**Calculated volumes per atom of crystals that contain phosphorus**

The table below gives volumes per atom for 6 crystals that contain phosphorus, calculated with GFN1-xTB using tblite. The column with the mean atomic mass was not calculated. It is simply worked out from the chemical formula.

| crystal | volume per atom (Å³) | mean atomic mass (u) |
|---|---|---|
| Al2InBP4 (Pm) | 20.09 | 38 |
| Al4Ga4As5P3 (Pm) | 22.32 | 53 |
| Al3BP4 (P-43m) | 19.03 | 27 |
| Al5GaAs3P3 (P31m) | 21.67 | 44 |
| Al2GaIn3P6 (P3m1) | 24.03 | 54 |
| Al2Ga3InAs4P2 (P1) | 23.00 | 62 |

As a rule, the volume per atom is larger where the mean atomic mass is higher. This is a tendency, not a strict law. Al2Ga3InAs4P2 and Al2GaIn3P6 are an example where the tendency fails: the mean atomic mass of Al2Ga3InAs4P2 is higher (62 u against 54 u), and still its volume per atom, 23.00 Å³, is smaller than the 24.03 Å³ found for Al2GaIn3P6. Of the crystals listed, Al2GaIn3P6 has the largest volume per atom (24.03 Å³) and Al3BP4 the smallest (19.03 Å³).